### Sheets that contain zirconium: calculated layer spacing, mean nearest-neighbour distance, ionisation energy and electron affinity

Using PBE+D3(BJ) as implemented in GPAW, we computed the layer spacing, mean nearest-neighbour distance, ionisation energy and electron affinity of 9 sheets that contain zirconium. The table below summarizes these values.

| crystal | form | layer spacing (Å) | mean nearest-neighbour distance (Å) | ionisation energy (eV) | electron affinity (eV) |
|---|---|---|---|---|---|
| ZrMo2O8 | 2 layers | 6.0074 | 1.78 | 8.82 | 5.61 |
| ZrHfN2Cl2 | 2 layers | 9.2004 | 2.32 | 6.58 | 4.54 |
| ZrSnS4 | 2 layers | 5.7936 | 2.55 | 6.56 | 6.33 |
| ZrBrN | parallel, Br over Zr | 9.7564 | 2.39 | 6.18 | 4.61 |
| ZrHf2Se2S4 | 2 layers | 5.9123 | 2.57 | 5.92 | 5.20 |
| ZrHf3Se3S5 | 2 layers | 5.9294 | 2.58 | 5.83 | 5.26 |
| Zr2Se3S | 2 layers | 5.9975 | 2.62 | 5.63 | 5.29 |
| Zr2HfSe6 | 2 layers | 6.0721 | 2.67 | 5.48 | 5.17 |
| ZrTe5 | 2 layers | 7.1594 | 2.89 | 4.42 | 4.36 |

The electron affinity and the layer spacing largely run against each other, so a larger electron affinity mostly comes with a smaller layer spacing. An exception is ZrMo2O8: its electron affinity is larger than that of ZrHf2Se2S4 (5.61 eV against 5.20 eV), yet its layer spacing is larger (6.0074 Å against 5.9123 Å). The mean electron affinity is 5.52 eV among the 4 crystals that contain sulfur and 4.86 eV among the rest. The largest electron affinity in the table belongs to ZrSnS4 (6.33 eV), and the smallest belongs to ZrTe5 (4.36 eV).